**Density, mean nearest-neighbour distance and bulk modulus of crystals that contain germanium: Calculated Values**

This table covers 7 crystals that contain germanium. Their density, mean nearest-neighbour distance and bulk modulus come from MACE-MPA-0 calculations run in MACE 0.3.16. The mean atomic mass is not a calculated result but follows from the formula.

| crystal | density (g/cm³) | mean nearest-neighbour distance (Å) | bulk modulus (GPa) | mean atomic mass (u) |
|---|---|---|---|---|
| Ge2TeSe (P4/mmm) | 5.9 | 2.92 | 56 | 87.96 |
| Ni3PtRu3Ge4 (P3m1) | 10.2 | 2.43 | 195 | 87.72 |
| NiPd3Ge4 (Pm) | 8.8 | 2.47 | 115 | 83.56 |
| Ga2Ge2O7 (Fd-3m) | 6.0 | 1.93 | 178 | 36.06 |
| ZrTi2NbGe4O16 (I222) | 4.7 | 1.94 | 160 | 34.43 |
| Si7Ge (P-43m) | 2.7 | 2.38 | 84 | 33.65 |
| TiSiGe2O8 (Cmmm) | 5.1 | 1.85 | 219 | 29.10 |

Crystals with a larger mean nearest-neighbour distance mostly have a lower bulk modulus. The tendency fails for Ni3PtRu3Ge4 and ZrTi2NbGe4O16. Although Ni3PtRu3Ge4 has the larger mean nearest-neighbour distance, 2.43 Å against 1.94 Å, its bulk modulus of 195 GPa is higher than the 160 GPa of ZrTi2NbGe4O16. TiSiGe2O8 has the highest bulk modulus, 219 GPa, while Ge2TeSe has the lowest, 56 GPa.